Calculations with the unnamed plane-wave code at the PBE+D3(BJ) level have now been completed for 13 crystals of 5 elements, and the table gives their volume per atom and density. As for the mean atomic mass, it is given by the formula rather than computed. From calculations of this kind alone, it cannot be said whether every one of these crystals can be made. Some exist only on paper.

```
crystal,structure,mean atomic mass (u),volume per atom (Å³),density (g/cm³)
InSb3Te2Se3S,Cm,100.43,28.14,5.9
Ga3In5Te2Se2S4,P3m1,82.79,27.19,5.1
Hf2TiWSe3S5,Pm,82.16,20.56,6.6
AlGa2Tl3TeSe5,Cm,108.50,28.36,6.4
Sb2As2Te3SeS2,P-1,91.93,26.27,5.8
Hf3Sn3Te5SeS6,P31m,100.05,25.82,6.4
Hf3Sn3Te4Se2S6,P3,97.35,25.50,6.3
Sb2As2Te3Se2S,C2/m,96.62,26.49,6.1
Al2GaIn3Se3S3,Cm,66.77,25.16,4.4
Sb4As4Te6Se5S,P-1,98.96,26.73,6.1
TiNbW2Se4S4,P-6m2,79.38,19.13,6.9
Zn2Hg2TeSe2S,R3m,106.19,26.28,6.7
TiVW2Te3S5,Cm,84.13,19.66,7.1
```

Ranked by volume per atom, AlGa2Tl3TeSe5 stands at the top with 28.36 Å³ and TiNbW2Se4S4 at the bottom with 19.13 Å³. Looking across the table, volume per atom and mean atomic mass tend to rise together, although the trend is not strict. Against this trend, Ga3In5Te2Se2S4 has a larger volume per atom than Hf3Sn3Te5SeS6 (27.19 Å³ and 25.82 Å³), but its mean atomic mass of 82.79 u is lower than the 100.05 u of Hf3Sn3Te5SeS6. The 3 crystals that contain titanium have a mean volume per atom of 19.78 Å³, and the others one of 26.59 Å³.